**Crystals of space group P3m1 compared by Fermi velocity and density of states near the Fermi level**

For 14 crystals of space group P3m1, the Fermi velocity and density of states near the Fermi level were calculated with PBE, using FLEUR MaX-R8.1, and the results are collected in the following table. Prior to these calculations, all structures were relaxed with PBEsol. The column of mean atomic mass is obtained from the formula of each crystal rather than from the calculations.

```
crystal,mean Fermi velocity (×10⁵ m/s),mean atomic mass (u),DOS within 0.2 eV of the Fermi level (states/eV per atom)
MnFeNi,2.8,56.5,1.27
RuMoSiC,2.3,59.3,0.98
Mn2PI,2.2,66.9,0.83
CuHgO2,1.9,74.0,0.79
AlCuIr,5.6,94.2,0.44
GaCuO2,1.3,41.3,0.43
TiWN,5.4,81.9,0.40
TiWC,2.2,81.2,0.33
ZrWN,6.3,96.4,0.31
Hg2AsI,6.6,150.8,0.30
HfWN,6.4,125.4,0.30
AlAuTe2,3.2,119.8,0.26
AuBiSe2,4.4,141.0,0.26
CrCuTeSe,3.3,80.5,0.23
```

A higher Fermi velocity is, for the most part, accompanied by a higher mean atomic mass. MnFeNi departs from this tendency. Its Fermi velocity is higher than that of CuHgO2 (2.8 ×10⁵ m/s against 1.9 ×10⁵ m/s), yet its mean atomic mass is lower (56.5 u against 74.0 u).

Another such case is that of TiWN and AlAuTe2. The Fermi velocity of TiWN, 5.4 ×10⁵ m/s, is higher than that of AlAuTe2, 3.2 ×10⁵ m/s, whereas the mean atomic mass of TiWN (81.9 u) is lower than that of AlAuTe2 (119.8 u). A mean Fermi velocity of 6.0 ×10⁵ m/s is found for the 3 crystals that contain nitrogen, as against 3.3 ×10⁵ m/s for the rest of the table.